**Crystals that contain antimony: calculated volume per atom and density**

We calculated the volume per atom and density of 15 crystals that contain antimony with PBE, using VASP, and collect the results in the table below. Unlike the other columns, the mean atomic mass does not result from the calculations and is obtained from the formula alone.

| crystal | structure | volume per atom (Å³) | density (g/cm³) | mean atomic mass (u) |
|---|---|---|---|---|
| Si2Sb5Se | P4/mmm | 24.6 | 6.268 | 93 |
| KSbF3 | cubic perovskite | 20.4 | 3.550 | 44 |
| Si4Sb | Im-3m | 23.6 | 3.301 | 47 |
| Na2Sb5 | F-43m | 48.2 | 3.223 | 94 |
| Sb2O3 | Fd-3m | 18.9 | 5.122 | 58 |
| InSb2As3 | P4/mmm | 27.7 | 5.820 | 97 |
| Li3Pt3Sb2 | R-3m | 38.4 | 4.592 | 106 |
| SbC2 | fluorite | 13.5 | 5.960 | 49 |
| Ho2Sb2N | P-62m | 31.7 | 6.162 | 117 |
| BiSbS4 | Cmmm | 27.0 | 4.712 | 76 |
| AlGa3Sb4 | P-43m | 30.1 | 4.990 | 90 |
| CdSb2O4 | P1 | 16.9 | 5.884 | 60 |
| PdSb | NiAs type | 21.1 | 8.987 | 114 |
| Ho2Sb2N | P4/mmm | 27.6 | 7.055 | 117 |
| Si2Sb2Se | I4/mmm | 22.1 | 5.688 | 76 |

The volume per atom and the mean atomic mass are positively correlated: where the volume per atom is larger, the mean atomic mass is usually higher too. For AlGa3Sb4 and PdSb the trend is reversed: AlGa3Sb4 has the larger volume per atom of the two (30.1 Å³ against 21.1 Å³), while its mean atomic mass is lower (90 u against 114 u). Of all entries, the volume per atom is largest for Na2Sb5, at 48.2 Å³, and smallest for SbC2, at 13.5 Å³.